## Table of minimum direct gap and density for crystals of two elements

The following table gathers 11 crystals of two elements, together with their minimum direct gap and density as calculated at the PBE level in ABINIT 10.8.3. Unlike the other columns, the mean atomic mass was not calculated but simply follows from the formula of each crystal.

```json
[
  {"crystal": "TiO2", "structure": "C2/m", "mean atomic mass (u)": 27, "minimum direct gap (eV)": 3.0, "density (g/cm³)": 3.64},
  {"crystal": "Si2Sn", "structure": "Imm2", "mean atomic mass (u)": 58, "minimum direct gap (eV)": 0.7, "density (g/cm³)": 3.85},
  {"crystal": "TiO2", "structure": "Fd-3m", "mean atomic mass (u)": 27, "minimum direct gap (eV)": 3.3, "density (g/cm³)": 1.79},
  {"crystal": "SnO2", "structure": "P3_121", "mean atomic mass (u)": 50, "minimum direct gap (eV)": 1.9, "density (g/cm³)": 4.52},
  {"crystal": "SiO2", "structure": "C2/c", "mean atomic mass (u)": 20, "minimum direct gap (eV)": 5.6, "density (g/cm³)": 2.13},
  {"crystal": "Al2S3", "structure": "P6_1", "mean atomic mass (u)": 30, "minimum direct gap (eV)": 3.3, "density (g/cm³)": 2.27},
  {"crystal": "RbAu", "structure": "CsCl type", "mean atomic mass (u)": 141, "minimum direct gap (eV)": 1.8, "density (g/cm³)": 6.36},
  {"crystal": "Si2Sn", "structure": "I-4m2", "mean atomic mass (u)": 58, "minimum direct gap (eV)": 0.3, "density (g/cm³)": 3.84},
  {"crystal": "KCl", "structure": "P6_3/mmc", "mean atomic mass (u)": 37, "minimum direct gap (eV)": 4.7, "density (g/cm³)": 1.55},
  {"crystal": "MgS", "structure": "rock salt", "mean atomic mass (u)": 28, "minimum direct gap (eV)": 3.6, "density (g/cm³)": 2.61},
  {"crystal": "TiO2", "structure": "P4_2/mnm", "mean atomic mass (u)": 27, "minimum direct gap (eV)": 1.9, "density (g/cm³)": 4.16}
]
```

The density ranges from 1.55 g/cm³ for KCl up to 6.36 g/cm³ for RbAu. There is a general tendency in the table for the density to decrease as the minimum direct gap increases. You can see an exception in SnO2 and Si2Sn (I-4m2): SnO2 has the larger minimum direct gap of the two, 1.9 eV compared with 0.3 eV, and still its density (4.52 g/cm³) is higher than that of Si2Sn (I-4m2) (3.84 g/cm³).